**Computed maximum atomic spin moment and gap between filled and empty levels of chlorine-doped crystals**

This table gives computed maximum atomic spin moment and gap between filled and empty levels for 10 chlorine-doped crystals. The calculations used HSE06 as implemented in VASP 6.6.1. All structures had been relaxed with r2SCAN before these calculations.

| crystal | crystal structure | defect | max. spin moment of an atom (μB) | gap between filled and empty levels (eV) |
|---|---|---|---|---|
| BiSbO4 | Cmmm | Cl-doped, cell of 24 atoms | 0.26 | 0.9 |
| VAg3Se3S | R3m | Cl-doped, cell of 32 atoms | 1.31 | 0.7 |
| CaCrF4 | I4/mcm | Cl-doped, cell of 24 atoms | 3.73 | 4.2 |
| Mn2CrO4 | C2/c | Cl-doped, cell of 28 atoms | 4.54 | 1.5 |
| MgCu2SiS4 | Pmn2_1 | Cl-doped, cell of 32 atoms | 0.28 | 1.6 |
| FeF3 | R-3c | Cl-doped, cell of 32 atoms | 4.41 | 3.3 |
| LuScAl2O6 | P-3m1 | Cl-doped, cell of 30 atoms | 0.19 | 0.0 |
| Cu2ZnSnS4 | Pmn2_1 | Cl-doped, cell of 32 atoms | 0.25 | 0.6 |
| Si | diamond | Cl-doped, cell of 32 atoms | 0.09 | 0.0 |
| GeNi2O4 | spinel | Cl-doped, cell of 56 atoms | 1.72 | 1.0 |

A larger gap between filled and empty levels usually goes with a larger maximum atomic spin moment in this set. Cl-doped CaCrF4 and Cl-doped Mn2CrO4 form an exception. Cl-doped CaCrF4 leads in gap between filled and empty levels, with 4.2 eV against 1.5 eV. Its maximum atomic spin moment is smaller nonetheless, with 3.73 μB against 4.54 μB.